This section reports the density, band gap and volume per atom of 9 crystals of space group R3m that contain oxygen. The values were computed at the AM05 level using VASP 6.6.1. Mean atomic masses are taken from the formula of each crystal.

| crystal | mean atomic mass (u) | density (g/cm³) | band gap (eV) | volume per atom (Å³) |
|---|---|---|---|---|
| Zn3GaInO6 | 43 | 6.08 | 1.09 | 11.8 |
| MgZn4O5 | 37 | 5.10 | 0.99 | 11.9 |
| BaTiO3 | 47 | 5.96 | 2.39 | 13.0 |
| ZrTiPb2O6 | 65 | 8.05 | 2.58 | 13.4 |
| ZnCdO2 | 52 | 6.21 | 0.00 | 14.0 |
| ZrHfGe2O6 | 51 | 6.03 | 3.61 | 14.1 |
| ZrHfSn2O6 | 60 | 6.99 | 2.74 | 14.3 |
| ZrHfPb2O6 | 78 | 9.01 | 3.08 | 14.4 |
| MgHg4O5 | 91 | 9.22 | 0.00 | 16.3 |

Crystals with a larger volume per atom tend to have a higher mean atomic mass as well. ZrHfGe2O6 and ZrTiPb2O6 run against this tendency. ZrHfGe2O6 has the larger volume per atom (14.1 Å³ against 13.4 Å³), yet its mean atomic mass is lower (51 u against 65 u). In the sequence ZrHfGe2O6 14.1 Å³, ZrHfSn2O6 14.3 Å³, ZrHfPb2O6 14.4 Å³, each replacement down the group raises the volume per atom. Among the 3 entries that contain zinc, the mean volume per atom is 12.6 Å³. Among the other entries, it is 14.2 Å³.